### Crystals of space group P3m1 compared by elastic constant C13, elastic constant C11, mean nearest-neighbour distance and longitudinal speed of sound

Using LAMMPS 22 Jul 2025 with Stillinger-Weber, we calculated the elastic constant C13, elastic constant C11, mean nearest-neighbour distance and longitudinal speed of sound of 7 crystals of space group P3m1. Here are the numbers.

| crystal | C13 (GPa) | C11 (GPa) | mean nearest-neighbour distance (Å) | longitudinal speed of sound (km/s) |
|---|---|---|---|---|
| Hg3TeSe2 | 34.39 | 69.68 | 2.66 | 2.91 |
| Hg6TeSe4S | 37.34 | 75.20 | 2.62 | 3.02 |
| Cd4Hg2Te3Se3 | 30.37 | 76.75 | 2.67 | 3.38 |
| Cd6TeSe4S | 29.95 | 90.82 | 2.61 | 4.01 |
| Zn4Cd4Te5S3 | 41.13 | 91.82 | 2.55 | 4.10 |
| Cd3TeS2 | 31.18 | 92.76 | 2.57 | 4.19 |
| Zn6TeSe4S | 50.20 | 139.52 | 2.45 | 4.92 |

- Sorting the crystals by elastic constant C11 gives exactly the same order as sorting them by longitudinal speed of sound, with no exceptions.
- The series Zn6TeSe4S 139.52 GPa, Cd6TeSe4S 90.82 GPa, Hg6TeSe4S 75.20 GPa differs in one element only, taken further down the same group each time. The elastic constant C11 goes down at each step.
- On average, the elastic constant C11 is 73.88 GPa for the 3 crystals that contain mercury and 103.73 GPa for all others.
- Of all the crystals listed, Zn6TeSe4S has the highest elastic constant C11 at 139.52 GPa, while Hg3TeSe2 has the lowest at 69.68 GPa.